### Outward shift of the neighbours, defect formation energy and maximum shift of a host atom for a set of point defects in crystals that contain tin

The following values of outward shift of the neighbours, defect formation energy and maximum shift of a host atom were calculated for 9 point defects in crystals that contain tin with PET-MAD-S 1.6, using UPET.

```
crystal     crystal structure                                                   defect  mean outward shift of neighbours (Å)  defect formation energy (eV)  max. shift of a host atom (Å)
Nb3Sn                   Pm-3n                      Sn-on-Nb antisite, cell of 32 atoms                                   0.0                         0.578                          0.098
HfSnS4                   Imma      S vacancy (next to 1 Hf and 2 Sn), cell of 23 atoms                                   0.1                         1.885                          0.393
Si11Sn                     Cm              Si vacancy (site 3 of 11), cell of 23 atoms                                   0.2                         2.914                          0.889
MgAuSn           half-Heusler                             Mg vacancy, cell of 23 atoms                                   0.0                         1.918                          0.066
SnGeSiC                  P3m1                      Ge-on-Sn antisite, cell of 36 atoms                                  -0.1                         0.324                          0.130
Ge7Sn5                     C2        Ge-on-Sn antisite (site 2 of 3), cell of 24 atoms                                  -0.1                        -0.272                          0.216
Si5Ge7Sn2                Imm2                      Si-on-Sn antisite, cell of 28 atoms                                  -0.2                        -0.135                          0.194
Ge2SnTe2Se               P3m1                      Ge-on-Se antisite, cell of 24 atoms                                  -0.1                         1.659                          0.128
TaSn2SeS5                   –  Sn-on-S antisite (site 3 of 3), sheet, cell of 36 atoms                                   0.6                         1.909                          1.011
```

The Si vacancy in Si11Sn shows the highest defect formation energy, 2.914 eV, while the Ge-on-Sn antisite in Ge7Sn5 shows the lowest defect formation energy, -0.272 eV. Where the defect formation energy is higher, the outward shift of the neighbours is usually larger as well. The Mg vacancy in MgAuSn and the S vacancy in HfSnS4 run against this tendency: the Mg vacancy in MgAuSn has the higher defect formation energy (1.918 eV against 1.885 eV), yet its outward shift of the neighbours is smaller (0.0 Å against 0.1 Å). Defect energies are for neutral defects, with atoms exchanged with the pure elements.